## Calculated values of change in volume per atom and distance to the site's neighbours, point defects in crystals that contain indium

The following 8 point defects in crystals that contain indium were calculated with PBE in VASP 6.6.1. The table gives their change in volume per atom and distance to the site's neighbours.

| crystal | crystal structure | defect | change in volume (%) | mean distance to neighbours (Å) |
|---|---|---|---|---|
| AlInSbP | Pmm2 | Zn-doped, cell of 32 atoms | -1.71 | 2.5560 |
| AlGa4In2Sb7 | R3m | 4.76% Se | -0.06 | 2.7253 |
| GaInN2 | P3m1 | Ge-doped, cell of 36 atoms | 0.46 | 1.9531 |
| In4As3P | Pmm2 | 16.7% S, +3.6% biaxial strain in the (001) plane | 0.29 | 2.7331 |
| Al2In4Sb3P3 | Cm | 16.7% Ge | 0.16 | 2.7412 |
| Sc4Al2InN7 | R3m | 14.3% O | -0.41 | 2.2595 |
| In3AsPN | P3m1 | 16.7% Sn | 1.84 | 2.6241 |
| InTl | R-3m | Pb-doped, cell of 32 atoms | 0.34 | 3.4942 |

The largest and smallest values of distance to the site's neighbours are found for Pb-doped InTl (3.4942 Å) and Ge-doped GaInN2 (1.9531 Å) respectively. In this set, the distance to the site's neighbours does not follow the change in volume per atom in any clear way. Of the crystals listed, 3 contain nitrogen. Their mean distance to the site's neighbours is 2.2789 Å, while the others average 2.8500 Å.